# A table of work function and density of states near the Fermi level for films with (11-20) faces that contain boron

We worked through 10 films with (11-20) faces that contain boron in GPAW, computing the work function and density of states near the Fermi level of each with PBEsol, and the results went into the table below.

```
crystal,crystal structure,film,work function (eV),DOS within 0.2 eV of the Fermi level (states/eV per atom)
Cr3W2B10(11-20),–,"7 Å, W at the surface",5.2,0.68
AlB2(11-20),P6/mmm,6.0 Å,4.9,0.23
VReB4(11-20),P-6m2,4.3 Å,4.8,0.65
Ta2NbB6(11-20),–,"9 Å, Nb at the surface",4.7,0.30
Y5Hf2B14(11-20),–,"12 Å, Hf at the surface",4.2,0.45
ZrB2(11-20),–,"8 Å, Zr at the surface",4.0,0.44
Mg2Zr5Be3B5(11-20),–,"8 Å, Mg at the surface",3.8,0.52
Sc2Zr3B10(11-20),–,"8 Å, Sc at the surface",3.7,0.40
Zr5Ti2Be3B5(11-20),–,"8 Å, Ti at the surface",3.6,0.72
Y5Sc2B14(11-20),–,"12 Å, Sc at the surface",3.6,0.36
```

The 4 crystals that contain zirconium had a mean work function of 3.8 eV, compared with 4.6 eV for the others. Put side by side, work function and density of states near the Fermi level showed no clear relation for these crystals.